The 14 crystals of space group P1 in the table below were calculated with PET-OMat-S+D3(BJ) in UPET, and for each we give the transverse speed of sound, Young's modulus, volume per atom and density.

```json
[
  {"crystal": "AlGa2In3As6", "transverse speed of sound (km/s)": 2.395, "Young's modulus (GPa)": 77, "volume per atom (Å³)": 25.572, "density (g/cm³)": 5.20},
  {"crystal": "Al5Ga3Sb7As", "transverse speed of sound (km/s)": 2.520, "Young's modulus (GPa)": 75, "volume per atom (Å³)": 28.235, "density (g/cm³)": 4.67},
  {"crystal": "InCuTeS", "transverse speed of sound (km/s)": 1.879, "Young's modulus (GPa)": 53, "volume per atom (Å³)": 24.973, "density (g/cm³)": 5.62},
  {"crystal": "Al12BiSb2As3P6", "transverse speed of sound (km/s)": 3.160, "Young's modulus (GPa)": 92, "volume per atom (Å³)": 23.036, "density (g/cm³)": 3.56},
  {"crystal": "Ta3VO10", "transverse speed of sound (km/s)": 3.052, "Young's modulus (GPa)": 180, "volume per atom (Å³)": 11.671, "density (g/cm³)": 7.66},
  {"crystal": "ScAlGa2In2N6", "transverse speed of sound (km/s)": 3.597, "Young's modulus (GPa)": 187, "volume per atom (Å³)": 13.030, "density (g/cm³)": 5.58},
  {"crystal": "TaV3O10", "transverse speed of sound (km/s)": 3.552, "Young's modulus (GPa)": 171, "volume per atom (Å³)": 10.880, "density (g/cm³)": 5.38},
  {"crystal": "YAlIn2N4", "transverse speed of sound (km/s)": 3.002, "Young's modulus (GPa)": 136, "volume per atom (Å³)": 14.720, "density (g/cm³)": 5.66},
  {"crystal": "Mg2Cd2HgTe2Se3", "transverse speed of sound (km/s)": 1.554, "Young's modulus (GPa)": 35, "volume per atom (Å³)": 30.134, "density (g/cm³)": 5.32},
  {"crystal": "AlGaInAs3", "transverse speed of sound (km/s)": 2.579, "Young's modulus (GPa)": 84, "volume per atom (Å³)": 24.585, "density (g/cm³)": 4.91},
  {"crystal": "Ga12BiSb2As3P6", "transverse speed of sound (km/s)": 2.682, "Young's modulus (GPa)": 92, "volume per atom (Å³)": 23.115, "density (g/cm³)": 5.09},
  {"crystal": "Ga3InS6", "transverse speed of sound (km/s)": 2.450, "Young's modulus (GPa)": 57, "volume per atom (Å³)": 22.252, "density (g/cm³)": 3.85},
  {"crystal": "Cd2GeSnAsP3", "transverse speed of sound (km/s)": 2.467, "Young's modulus (GPa)": 78, "volume per atom (Å³)": 24.430, "density (g/cm³)": 4.96},
  {"crystal": "Mg3Zn3Hg2Se4S4", "transverse speed of sound (km/s)": 1.985, "Young's modulus (GPa)": 52, "volume per atom (Å³)": 23.646, "density (g/cm³)": 4.89}
]
```

The transverse speed of sound is highest for ScAlGa2In2N6 (3.597 km/s) and lowest for Mg2Cd2HgTe2Se3 (1.554 km/s). On the whole, the Young's modulus rises with the transverse speed of sound. One departure concerns Al12BiSb2As3P6 and YAlIn2N4. With 3.160 km/s, Al12BiSb2As3P6 has a higher transverse speed of sound than YAlIn2N4 with 3.002 km/s, but its Young's modulus is lower: 92 GPa compared with 136 GPa. Of the crystals listed, 3 contain sulfur. Their transverse speed of sound averages 2.105 km/s, against 2.778 km/s for the remaining ones.